For 10 crystals of space group P-6m2 that contain sulfur, we calculated the minimum direct gaps using HSE06@PBE as implemented in GPAW 26.7.0, and the results are collected here. The geometries used here come from earlier relaxations with rev-vdW-DF2. The mean atomic mass comes from the formula alone and needs no calculation.

```
crystal	minimum direct gap (eV)	mean atomic mass (u)
ZnSnSeS	2.27	73.78
Al2SeS	3.12	41.25
MgCdS2	2.21	50.21
In2SeS	1.15	85.17
ZnPbS2	1.88	84.17
WMoS4	2.08	68.01
ZnGeSeS	1.24	62.26
W3MoS8	2.03	75.33
CdHgS2	0.99	94.28
CdSnS2	1.22	73.81
```

- Al2SeS shows the largest minimum direct gap in the table, at 3.12 eV, while CdHgS2 shows the smallest, at 0.99 eV.
- The mean atomic mass and the minimum direct gap broadly move in opposite directions: where the mean atomic mass is higher, the minimum direct gap is mostly smaller.
- For ZnSnSeS and ZnGeSeS the pattern is reversed: ZnSnSeS leads in mean atomic mass (73.78 u against 62.26 u), yet its minimum direct gap is larger (2.27 eV against 1.24 eV).
- ZnSnSeS and CdSnS2 are close in mean atomic mass (73.78 u, 73.81 u) yet far apart in minimum direct gap (2.27 eV, 1.22 eV).